Distance to the site's neighbours and density of states near the Fermi level of arsenic-doped crystals that contain carbon

Here you will find 11 arsenic-doped crystals that contain carbon, each with its distance to the site's neighbours and density of states near the Fermi level as calculated in VASP at the PBEsol level.

```
crystal,crystal structure,defect,mean distance to neighbours (Å),DOS within 0.4 eV of the Fermi level (states/eV per atom)
TaSiC2,P3m1,"As-doped, cell of 36 atoms",2.441,0.331
WSiC2,P3m1,"As-doped, −0.5% biaxial strain in the (0001) plane, cell of 32 atoms",2.252,0.321
Ti3GeC2,P6_3/mmc,"As-doped, cell of 48 atoms",2.890,0.319
In4CN3,Pm-3m,"As-doped, cell of 32 atoms",2.558,0.302
Si2C,P-3m1,"As-doped, cell of 24 atoms",2.343,0.226
Si5C3,Pm,"As-doped, cell of 32 atoms",1.949,0.180
Si3GeC2,I-4m2,"As-doped, cell of 30 atoms",2.322,0.178
Si3C,R3m,"As-doped, cell of 28 atoms",2.430,0.170
Si14GeC,P3m1,"As-doped, cell of 64 atoms",2.402,0.101
Si4GeC3,Amm2,"As-doped, cell of 32 atoms",2.266,0.099
In2CO,P-6m2,"As-doped, cell of 32 atoms",2.559,0.071
```

In this table, the distance to the site's neighbours and the density of states near the Fermi level show no clear relation. Looking at the density of states near the Fermi level, As-doped In2CO is at the low end of the table with 0.071 states/eV per atom and As-doped TaSiC2 at the high end with 0.331 states/eV per atom.